Calculated band gap, ionisation energy and electron affinity for films that contain oxygen

Below are band gap, ionisation energy and electron affinity of 11 films that contain oxygen. They come from PBE0@PBE calculations run in GPAW. The crystal structures were relaxed beforehand with PBE.

```
crystal        crystal structure    film  band gap (eV)  ionisation energy (eV)  electron affinity (eV)
CaO(110)               rock salt   6.8 Å          4.378                     5.3                    0.97
Mg2CdO3(010)                Immm   9.0 Å          3.945                     6.6                    2.68
MgZnO2(11-20)               P3m1   9.9 Å          4.507                     7.7                    3.15
TaNbO5(010)                   Cm   9.6 Å          4.797                     7.8                    3.01
YNbO4(100)                  P2_1  10.4 Å          5.465                     8.4                    2.89
Al2O3(100)                  C2/m  17.4 Å          6.773                     8.6                    1.83
BeO(100)                P4_2/mnm  11.6 Å          8.013                     8.6                    0.60
Ga2O3(100)                  C2/m  12.1 Å          4.407                     8.8                    4.38
ZnP2O6(001)                 C2/c   9.5 Å          5.174                     9.0                    3.87
GeO2(001)                   Pbcn   7.3 Å          4.545                     9.1                    4.56
SiGeO4(010)                 Cmmm  12.4 Å          4.815                     9.6                    4.76
```

As a tendency, a larger electron affinity goes with a higher ionisation energy. One exception involves MgZnO2(11-20) and Al2O3(100). Of the two, MgZnO2(11-20) has the larger electron affinity, 3.15 eV to 1.83 eV. Its ionisation energy, at 7.7 eV, is lower than the 8.6 eV of Al2O3(100).